Calculated maximum zone-centre phonon frequency without LO shift and elastic constant C33 for crystals that contain lead

This entry holds the maximum zone-centre phonon frequency without LO shift and elastic constant C33 of 10 crystals that contain lead, as calculated with CHGNet 0.3.0 in the chgnet package.

```
crystal,"max. phonon at Γ, no LO shift (cm⁻¹)",C33 (GPa)
PbSbNO2 (P4/mmm),555.0,282.7
Ti3WPb3O12 (R3),788.1,48.7
WSi3Pb3O12 (R3),907.0,57.9
Sr2MnPbO6 (P-3m1),578.4,136.3
TiRu2PbO6 (R3),482.1,135.4
ZrFe2PbO6 (R3),625.9,129.1
WSn3Pb3O12 (R3),714.2,135.7
VPbNO2 (P4/mmm),438.4,386.4
Mg3WPb3Sb2O14 (P321),693.7,89.0
NbPbNO2 (P4/mmm),457.0,308.3
```

- The maximum zone-centre phonon frequency without LO shift is highest for WSi3Pb3O12, with 907.0 cm⁻¹, and lowest for VPbNO2, with 438.4 cm⁻¹.
- In most pairs of crystals, the one with the higher elastic constant C33 has the lower maximum zone-centre phonon frequency without LO shift.
- Compare Sr2MnPbO6 and TiRu2PbO6: elastic constant C33 136.3 GPa and 135.4 GPa, maximum zone-centre phonon frequency without LO shift 578.4 cm⁻¹ and 482.1 cm⁻¹. Here the crystal with the higher elastic constant C33 has the higher maximum zone-centre phonon frequency without LO shift, against the trend.
- TiRu2PbO6 and WSn3Pb3O12 have nearly the same elastic constant C33 (135.4 GPa and 135.7 GPa), but their maximum zone-centre phonon frequencies without LO shift differ clearly, 482.1 cm⁻¹ against 714.2 cm⁻¹.